For 10 nitrogen-doped crystals that contain oxygen, the substitution energy, maximum gap near the Fermi level and maximum atomic spin moment were calculated at the PBEsol level in Quantum ESPRESSO 7.5. The results are tabulated below.

```
crystal    crystal structure                                                                defect  substitution energy (eV)  max. gap near the Fermi level (eV)  max. spin moment of an atom (μB)
Ta2O5                   Pbam                                             N-doped, cell of 28 atoms                     4.869                               1.515                               0.6
ZrTiO4                  C2/m                                             N-doped, cell of 36 atoms                     5.210                               1.606                               0.5
AlInO3              P6_3/mmc                                             N-doped, cell of 30 atoms                     5.258                               1.982                               0.4
GeO2                P4_12_12                                             N-doped, cell of 24 atoms                     4.651                               1.839                               0.6
ScAlCu2O4              P-3m1                                             N-doped, cell of 32 atoms                     4.577                               1.766                               0.2
Li3PO4                Pmn2_1                                             N-doped, cell of 32 atoms                     5.418                               4.338                               0.5
HfO2                  P2_1/c                                             N-doped, cell of 24 atoms                     5.517                               3.292                               0.5
LiAlO2                  R-3m  N-doped, −0.75% biaxial strain in the (0001) plane, cell of 28 atoms                     5.921                               5.481                               0.5
Mg3ZnO4                 Pmm2                                             N-doped, cell of 32 atoms                     5.513                               1.807                               0.4
La2O3                   C2/m  N-doped, −4.5% biaxial strain in the (11-20) plane, cell of 25 atoms                     5.325                               2.175                               0.7
```

As a rule, where the maximum gap near the Fermi level was larger, the substitution energy was higher too. The trend did not hold for N-doped AlInO3 compared with N-doped Mg3ZnO4. Although N-doped AlInO3 had the larger maximum gap near the Fermi level (1.982 eV versus 1.807 eV), its substitution energy (5.258 eV) was lower than that of N-doped Mg3ZnO4 (5.513 eV). The maximum gap near the Fermi level was largest for N-doped LiAlO2 (5.481 eV) and smallest for N-doped Ta2O5 (1.515 eV). Only neutral defects were considered. The energies given assumed that atoms were exchanged with the pure elements.